I calculated the maximum atomic spin moment and volume per atom of 9 crystals of space group Imma with PBEsol, running the unnamed code, and set out the values in the table below. The mean atomic mass is derived from the formula of each crystal and not from the calculations.

| crystal | mean atomic mass (u) | max. spin moment of an atom (μB) | volume per atom (Å³) |
|---|---|---|---|
| MnCoIr | 102.0 | 3.63 | 13.435 |
| LiMn2O4 | 25.8 | 2.78 | 9.529 |
| FeRu2Sn3 | 102.4 | 2.58 | 18.826 |
| YMnCo | 67.6 | 2.16 | 15.185 |
| CoIrMo | 115.7 | 0.92 | 13.422 |
| NbCoAg | 86.6 | 0.81 | 14.850 |
| VO2 | 27.6 | 0.74 | 15.520 |
| LuCoRh | 112.3 | 0.66 | 15.277 |
| RuPbO3 | 71.3 | 0.53 | 12.072 |

For these crystals, volume per atom and maximum atomic spin moment seem to vary independently of one another. Although the volume per atom of YMnCo (15.185 Å³) is close to that of LuCoRh (15.277 Å³), their maximum atomic spin moments differ markedly, at 2.16 μB and 0.66 μB.